The defect formation energy and gap between filled and empty levels of 6 point defects in crystals that contain gallium were calculated with PBEsol. The program was Quantum ESPRESSO. The results are in the table.

| crystal | crystal structure | defect | defect formation energy (eV) | gap between filled and empty levels (eV) |
|---|---|---|---|---|
| AlGaO3 | Cm | Al vacancy (4-fold site), cell of 29 atoms | 12.386 | 0.021 |
| Ga3SbP2 | I-4m2 | Sb-on-P antisite, cell of 30 atoms | 0.621 | 0.514 |
| AlGaIn2N4 | I-4 | In-on-Ga antisite, cell of 32 atoms | 1.361 | 0.879 |
| AlGa2InP4 | I-42m | Al-on-Ga antisite, cell of 32 atoms | -0.375 | 1.438 |
| Al2Ga5InN8 | I-4m2 | Li interstitial, cell of 33 atoms | 1.705 | 0.000 |
| Li3Al2GaO6 | C2/m | Li-on-Al antisite, cell of 36 atoms | 6.976 | 0.000 |

The mean gap between filled and empty levels is 0.772 eV for the 3 crystals that contain indium. For the others it is 0.178 eV. As a rule, the defect formation energy is lower in the crystals whose gap between filled and empty levels is larger. The rule is not strict. The trend has exceptions. One is the Al vacancy in AlGaO3. Its gap between filled and empty levels is 0.021 eV, above the 0.000 eV of the Li interstitial in Al2Ga5InN8. But its defect formation energy, 12.386 eV, is higher than the 1.705 eV of the Li interstitial in Al2Ga5InN8. We treat neutral defects only. Atoms are exchanged with the pure elements, and the energies are given on that basis.